Density of states near the Fermi level and Fermi velocity across crystals that contain platinum

AM05 calculations in SIESTA 5.4.2 gave the density of states near the Fermi level and Fermi velocity listed here for 15 crystals that contain platinum. Before these calculations, the crystal structures had been relaxed with PBEsol. The mean atomic mass follows from the formula alone and was not calculated.

| crystal | DOS within 0.2 eV of the Fermi level (states/eV per atom) | mean atomic mass (u) | mean Fermi velocity (×10⁵ m/s) |
|---|---|---|---|
| Al3Pt (R-3m) | 0.32 | 69 | 6.3 |
| Al2PtRh (P4/mmm) | 0.40 | 88 | 6.2 |
| Mn2PdPt (Pmmm) | 0.47 | 103 | 5.3 |
| CuPtSeO (R3m) | 0.62 | 88 | 4.0 |
| FePt (P4/mmm) | 0.64 | 125 | 5.2 |
| Fe2PdPt (Pmmm) | 0.65 | 103 | 4.5 |
| FePt (R-3m) | 0.77 | 125 | 4.4 |
| FeCo2Pt (Pmm2) | 0.91 | 92 | 2.6 |
| CoPt (Pmma) | 1.04 | 127 | 3.1 |
| Co2NiPt (I4/mmm) | 1.14 | 93 | 3.0 |
| CoNiPt2 (Pmmm) | 1.18 | 127 | 3.1 |
| Co2PdPt (Pmmm) | 1.21 | 105 | 3.0 |
| FePt (CsCl type) | 1.49 | 125 | 3.0 |
| NiPt (WC type) | 1.74 | 127 | 2.4 |
| PdPt3 (Cmmm) | 1.83 | 173 | 3.3 |

At 6.3 ×10⁵ m/s, the Fermi velocity of Al3Pt is the highest in the table. At 2.4 ×10⁵ m/s, that of NiPt is the lowest. Where the Fermi velocity is higher, the density of states near the Fermi level is usually lower. PdPt3 and FeCo2Pt are an exception. With 3.3 ×10⁵ m/s against 2.6 ×10⁵ m/s, PdPt3 has the higher Fermi velocity, yet its density of states near the Fermi level of 1.83 states/eV per atom is higher than the 0.91 states/eV per atom of FeCo2Pt. The 5 crystals that contain cobalt have a mean Fermi velocity of 3.0 ×10⁵ m/s, the others one of 4.5 ×10⁵ m/s.